This table gives calculated band gaps of 14 crystals that contain selenium. The calculations were done with G0W0@PBE in VASP. All structures were taken from an earlier relaxation with PBE. The mean atomic masses were not computed but derived from the formulas.

| crystal | structure | mean atomic mass (u) | band gap (eV) |
|---|---|---|---|
| Sc2SeO2 | I4/mmm | 40.2 | 2.571 |
| BeSe | wurtzite | 44.0 | 4.438 |
| NaLiSe2 | P6_3/mmc | 47.0 | 1.576 |
| LiAsSe2 | Cc | 60.0 | 1.083 |
| BaLi2Se2 | I4/mmm | 61.8 | 2.986 |
| BaCaSeO | P4/mmm | 68.1 | 2.888 |
| ZnCd2SeS2 | P3m1 | 72.2 | 1.256 |
| KNbSe2 | P6_3/mmc | 72.5 | 0.968 |
| Li2TaNbSe6 | R3 | 76.2 | 0.778 |
| Rb2Se | antifluorite | 83.3 | 3.257 |
| Zn2TeSe | P-4m2 | 84.3 | 1.611 |
| Cd2TeSe | P-4m2 | 107.8 | 0.911 |
| BaSe | rock salt | 108.2 | 3.216 |
| GaInTl2Se4 | I-42m | 113.6 | 1.364 |

The band gap ranges from 0.778 eV for Li2TaNbSe6 to 4.438 eV for BeSe. Across these crystals, the band gap varies without a clear dependence on the mean atomic mass. Similar mean atomic mass does not mean similar band gap: Rb2Se and Zn2TeSe have mean atomic masses of 83.3 u and 84.3 u, yet band gaps of 3.257 eV and 1.611 eV. A mean band gap of 3.030 eV holds for the 3 crystals that contain barium. The rest average 1.801 eV.